Calculated values of formation energy, Young's modulus and density for crystals of space group Fd-3m

We calculated the formation energy, Young's modulus and density of 13 crystals of space group Fd-3m with PBEsol, using the unnamed plane-wave code, and collect the results in the table below.

| crystal | formation energy (eV/atom) | Young's modulus (GPa) | density (g/cm³) |
|---|---|---|---|
| LiAl | -0.175 | 85.04 | 1.785 |
| Ti2C | -0.725 | 211.85 | 4.582 |
| Sc2Zr2O7 | -3.323 | 212.51 | 4.887 |
| RbIn | -0.017 | 21.03 | 4.923 |
| Si2Sb2O7 | -1.912 | 248.80 | 5.934 |
| LiInTe2 | -0.514 | 52.71 | 5.980 |
| Ga3Te4 | -0.154 | 29.78 | 6.065 |
| Co3O4 | -1.064 | 221.15 | 6.307 |
| Lu2Ti2O7 | -3.369 | 270.95 | 7.490 |
| NbCrN2 | -0.823 | 316.53 | 7.565 |
| Lu2Zr2O7 | -3.467 | 235.62 | 7.726 |
| ScTaC2 | -0.766 | 444.18 | 9.076 |
| Lu2Hf2O7 | -3.509 | 248.69 | 9.884 |

- In general, the Young's modulus decreases as the formation energy increases, so that a higher formation energy mostly goes with a lower Young's modulus.
- For ScTaC2 and Lu2Zr2O7 the trend is reversed: ScTaC2 has the higher formation energy of the two (-0.766 eV/atom against -3.467 eV/atom), while its Young's modulus is higher (444.18 GPa against 235.62 GPa).
- Along the series Lu2Ti2O7 270.95 GPa, Lu2Zr2O7 235.62 GPa, Lu2Hf2O7 248.69 GPa, in which a single element is replaced by the next member down its group, the Young's modulus does not change monotonically.